The defect formation energy and gap between filled and empty levels of tellurium vacancies

For 10 tellurium vacancies, the defect formation energy and gap between filled and empty levels were calculated with rev-vdW-DF2 using Quantum ESPRESSO 7.5, and the results are gathered in the following table.

| crystal | crystal structure | defect | defect formation energy (eV) | gap between filled and empty levels (eV) |
|---|---|---|---|---|
| GeSb2Te2Se2 | R3m | Te vacancy (next to 6 Sb), cell of 27 atoms | 1.5 | 0.0 |
| W2Mo2Te7S | Pm | Te vacancy (site 6 of 7), cell of 23 atoms | 2.5 | 0.0 |
| Ge2SbAsTe5 | P3m1 | Te vacancy (next to 3 As), cell of 35 atoms | 1.4 | 0.0 |
| W3MoTe4S4 | P3m1 | Te vacancy (site 3 of 4), cell of 35 atoms | 2.0 | 0.0 |
| SnSb2Te4 | R-3m | Te vacancy (3-fold site), cell of 27 atoms | 1.6 | 0.2 |
| GeSb4Te7 | P-3m1 | Te vacancy (site 2 of 4), cell of 35 atoms | 1.6 | 0.1 |
| W2TeSe3 | P3m1 | Te vacancy, cell of 23 atoms | 1.9 | 0.5 |
| Mo4Te7Se | P3m1 | Te vacancy (site 6 of 7), cell of 35 atoms | 2.7 | 0.0 |
| WMoTeSe3 | P3m1 | Te vacancy, cell of 23 atoms | 2.0 | 0.5 |
| GeSb2Te4 | R3m | Te vacancy (next to 3 Ge), cell of 27 atoms | 2.1 | 0.0 |

- No clear relation between the defect formation energy and the gap between filled and empty levels emerges from these results.
- The 4 crystals that contain molybdenum have a mean defect formation energy of 2.3 eV, while the remaining ones have a mean of 1.7 eV.
- Within this set, the Te vacancy in Mo4Te7Se has the highest defect formation energy, at 2.7 eV, whereas the Te vacancy in Ge2SbAsTe5 has the lowest defect formation energy, at 1.4 eV.

The defects considered here are neutral, and their energies refer to atoms exchanged with the pure elements.